The table lists the calculated distance to the site's neighbours and substitution energy of 11 point defects in crystals that contain germanium, obtained at the PBEsol level with VASP.

| crystal | crystal structure | defect | mean distance to neighbours (Å) | substitution energy (eV) |
|---|---|---|---|---|
| GeSnTe2 | R3m | C-doped, cell of 32 atoms | 2.874 | 4.424 |
| Ru4SiGe3 | R3 | Bi-doped, cell of 32 atoms | 2.624 | 3.135 |
| Sc2Ge2S5 | – | As-doped, sheet, cell of 36 atoms | 2.581 | 3.161 |
| Ge7Sn | P3m1 | Al-doped, cell of 32 atoms | 2.454 | -0.116 |
| La3CuGeSe7 | P6_3 | As-doped, cell of 24 atoms | 2.326 | 2.032 |
| Sc2AgGeN4 | P-6m2 | In-doped, cell of 32 atoms | 2.226 | 4.125 |
| Zr3GeO8 | I-42m | Lu-doped, cell of 24 atoms | 2.162 | 2.427 |
| Si2GeSnC2 | P3m1 | Al-doped, cell of 24 atoms | 2.131 | -0.953 |
| SiGe2SnO8 | Imm2 | Al-doped, cell of 36 atoms | 1.923 | -2.049 |
| Si3Ge2SnN8 | Pm | Al-doped, cell of 28 atoms | 1.866 | -1.102 |
| Ge3N4 | P6_3/m | Si-doped, cell of 28 atoms | 1.751 | -2.393 |

The highest substitution energy belonged to C-doped GeSnTe2 (4.424 eV), the lowest to Si-doped Ge3N4 (-2.393 eV). Where the distance to the site's neighbours was larger, the substitution energy was usually higher too.

The tendency did not hold for Bi-doped Ru4SiGe3 and In-doped Sc2AgGeN4. Although Bi-doped Ru4SiGe3 had the larger distance to the site's neighbours, 2.624 Å against 2.226 Å, its substitution energy was lower (3.135 eV against 4.125 eV). For the 4 crystals that contain silicon, the average substitution energy was -0.242 eV. The remaining crystals averaged 1.951 eV. Similar distances to the site's neighbours did not mean similar substitution energies: Lu-doped Zr3GeO8 and Al-doped Si2GeSnC2 had 2.162 Å and 2.131 Å, but 2.427 eV and -0.953 eV. The defect energies were for neutral defects, with atoms taken from or given to the pure elements.